Listed below are 8 crystals that contain arsenic, each with its effective electron mass, effective hole mass and band gap as calculated with revPBE in FLEUR MaX-R8.1. All structures had first been relaxed with PBEsol.

| crystal | structure | electron mass (mₑ) | hole mass (mₑ) | band gap (eV) |
|---|---|---|---|---|
| In6AsP5 | P3m1 | 0.04 | 0.13 | 0.453 |
| Al4Sb3As | I-42m | 0.19 | 0.20 | 1.139 |
| CaZn2As2 | P-3m1 | 0.21 | 0.16 | 0.576 |
| Ca4As2O | I4/mmm | 0.27 | 0.35 | 1.212 |
| Ca4AsPO | I4mm | 0.29 | 0.40 | 1.283 |
| BAs | zinc blende | 0.30 | 0.23 | 1.208 |
| Al2AsP | R3m | 0.32 | 0.30 | 1.432 |
| Al2BAsP2 | I-4m2 | 0.33 | 0.30 | 0.705 |

At the top of the range in band gap stands Al2AsP with 1.432 eV, while In6AsP5, with 0.453 eV, sits at the bottom. Crystals with a larger band gap mostly have a larger effective hole mass as well. One exception is BAs: its band gap is larger than that of Al2BAsP2 (1.208 eV against 0.705 eV), yet its effective hole mass, 0.23 mₑ, is smaller than that of Al2BAsP2, 0.30 mₑ.